### Shear modulus, mean nearest-neighbour distance, static permittivity and electronic permittivity of crystals of space group P31m

This table holds shear modulus, mean nearest-neighbour distance, static permittivity and electronic permittivity for 8 crystals of space group P31m. The values come from PBEsol calculations in VASP.

```json
[
  {"crystal": "Ca6As3BrCl2", "shear modulus (GPa)": 8.99, "mean nearest-neighbour distance (Å)": 2.82, "static relative permittivity": 9.93, "electronic relative permittivity": 5.22},
  {"crystal": "Zn3SiGe2C3S3", "shear modulus (GPa)": 77.81, "mean nearest-neighbour distance (Å)": 2.05, "static relative permittivity": 11.39, "electronic relative permittivity": 8.17},
  {"crystal": "Sc2AlIn3N6", "shear modulus (GPa)": 54.80, "mean nearest-neighbour distance (Å)": 2.02, "static relative permittivity": 12.31, "electronic relative permittivity": 6.66},
  {"crystal": "Al6SbAs3P2", "shear modulus (GPa)": 37.75, "mean nearest-neighbour distance (Å)": 2.43, "static relative permittivity": 11.77, "electronic relative permittivity": 9.73},
  {"crystal": "Al2InSi3C3N3", "shear modulus (GPa)": 128.28, "mean nearest-neighbour distance (Å)": 1.87, "static relative permittivity": 10.48, "electronic relative permittivity": 6.31},
  {"crystal": "AlGa2B3N6", "shear modulus (GPa)": 140.89, "mean nearest-neighbour distance (Å)": 1.65, "static relative permittivity": 10.42, "electronic relative permittivity": 5.29},
  {"crystal": "Al6SbAs5", "shear modulus (GPa)": 35.93, "mean nearest-neighbour distance (Å)": 2.48, "static relative permittivity": 11.97, "electronic relative permittivity": 10.05},
  {"crystal": "Al6PN5", "shear modulus (GPa)": 96.29, "mean nearest-neighbour distance (Å)": 1.93, "static relative permittivity": 10.79, "electronic relative permittivity": 5.61}
]
```

The mean nearest-neighbour distance ranges from 1.65 Å for AlGa2B3N6 to 2.82 Å for Ca6As3BrCl2. Mean nearest-neighbour distance and shear modulus mostly move in opposite directions here. Zn3SiGe2C3S3 runs against this: its mean nearest-neighbour distance is larger than that of Sc2AlIn3N6 (2.05 Å against 2.02 Å), but its shear modulus is higher (77.81 GPa against 54.80 GPa). These results do not establish that each crystal can be made, and some of them exist only on paper.